A table of mean nearest-neighbour distance and density for crystals that contain molybdenum

Below are calculated values of the mean nearest-neighbour distance and density for 7 crystals that contain molybdenum, obtained with MACE-MPA-0 in MACE. The mean atomic mass needs no calculation, as it follows from the formula alone.

| crystal | structure | mean nearest-neighbour distance (Å) | density (g/cm³) | mean atomic mass (u) |
|---|---|---|---|---|
| AgMo5 | P2/m | 2.68 | 10.1 | 97.94 |
| Ca2CrMoO8 | I-4m2 | 1.84 | 3.3 | 29.67 |
| TaMo | P4/nmm | 2.78 | 13.6 | 138.45 |
| NaLiZrMoO6 | R3 | 2.01 | 4.3 | 31.31 |
| W4Mo | C2/m | 2.74 | 17.3 | 166.26 |
| NbMoSi4 | Cmme | 2.62 | 6.0 | 50.20 |
| TiAl4Mo | F222 | 2.70 | 4.4 | 41.96 |

On the whole, crystals with a higher density also tend to have a larger mean nearest-neighbour distance, although the trend is not without exceptions. A counterexample is AgMo5, whose density (10.1 g/cm³) is higher than that of TiAl4Mo (4.4 g/cm³) but whose mean nearest-neighbour distance (2.68 Å) is smaller than the value for TiAl4Mo (2.70 Å). TaMo stands out with the largest mean nearest-neighbour distance, 2.78 Å, whereas the smallest value, 1.84 Å, is found for Ca2CrMoO8.